### Crystals of the NiAs type that contain sulfur: computed c-axis phonon-limited resistivity at 300 K, lattice parameter c, mean nearest-neighbour distance and electron mean free path at 300 K

For 6 crystals of the NiAs type that contain sulfur, the c-axis phonon-limited resistivity at 300 K, lattice parameter c, mean nearest-neighbour distance and electron mean free path at 300 K were obtained from r2SCAN calculations carried out in the unnamed code, and the results are compiled below.

```json
[
  {"crystal": "NiS", "c-axis phonon-limited resistivity at 300 K (μΩ cm)": 28.93, "c (Å)": 5.21, "mean nearest-neighbour distance (Å)": 2.364, "electron mean free path at 300 K (nm)": 3.2},
  {"crystal": "ScS", "c-axis phonon-limited resistivity at 300 K (μΩ cm)": 19.69, "c (Å)": 6.36, "mean nearest-neighbour distance (Å)": 2.625, "electron mean free path at 300 K (nm)": 5.8},
  {"crystal": "TiS", "c-axis phonon-limited resistivity at 300 K (μΩ cm)": 46.84, "c (Å)": 6.41, "mean nearest-neighbour distance (Å)": 2.476, "electron mean free path at 300 K (nm)": 3.4},
  {"crystal": "HfS", "c-axis phonon-limited resistivity at 300 K (μΩ cm)": 29.56, "c (Å)": 7.05, "mean nearest-neighbour distance (Å)": 2.610, "electron mean free path at 300 K (nm)": 8.0},
  {"crystal": "ZrS", "c-axis phonon-limited resistivity at 300 K (μΩ cm)": 36.80, "c (Å)": 7.07, "mean nearest-neighbour distance (Å)": 2.643, "electron mean free path at 300 K (nm)": 6.5},
  {"crystal": "LaS", "c-axis phonon-limited resistivity at 300 K (μΩ cm)": 26.93, "c (Å)": 7.36, "mean nearest-neighbour distance (Å)": 2.980, "electron mean free path at 300 K (nm)": 5.8}
]
```

The lattice parameters c range from 5.21 Å for NiS to 7.36 Å for LaS. Crystals with a larger mean nearest-neighbour distance tend to show a larger lattice parameter c as well. One counterexample is found in ScS, whose mean nearest-neighbour distance is larger than that of TiS (2.625 Å against 2.476 Å) while its lattice parameter c is smaller (6.36 Å against 6.41 Å).